The following table reports the degree of spin polarisation near the Fermi level and density of states near the Fermi level of 6 crystals of two elements. All values were computed at the r2SCAN level with the unnamed plane-wave code. The structures entering these calculations had been optimized with PBE.

```
crystal             degree of spin polarisation (%)  DOS within 0.2 eV of the Fermi level (states/eV per atom)
Ni2Cu5 (R-3m)                                  34.0                                                        0.5
CoCu3 (Fm-3m)                                  33.0                                                        0.4
Ni4Pd (R-3m)                                   74.7                                                        1.3
VO2 (rutile)                                  100.0                                                        0.5
FeO (P4_2/mmc)                                 55.3                                                        0.5
Fe3Ge (Cu3Au type)                              9.3                                                        0.4
```

There is a tendency for the density of states near the Fermi level to increase along with the degree of spin polarisation near the Fermi level: crystals with a higher degree of spin polarisation near the Fermi level mostly have a higher density of states near the Fermi level. Not all crystals follow this pattern. The degree of spin polarisation near the Fermi level is higher for VO2 (100.0 %) than for Ni4Pd (74.7 %), whereas the density of states near the Fermi level of VO2 (0.5 states/eV per atom) is lower than that of Ni4Pd (1.3 states/eV per atom). Of all entries, VO2 shows the highest degree of spin polarisation near the Fermi level, 100.0 %, and Fe3Ge the lowest, 9.3 %.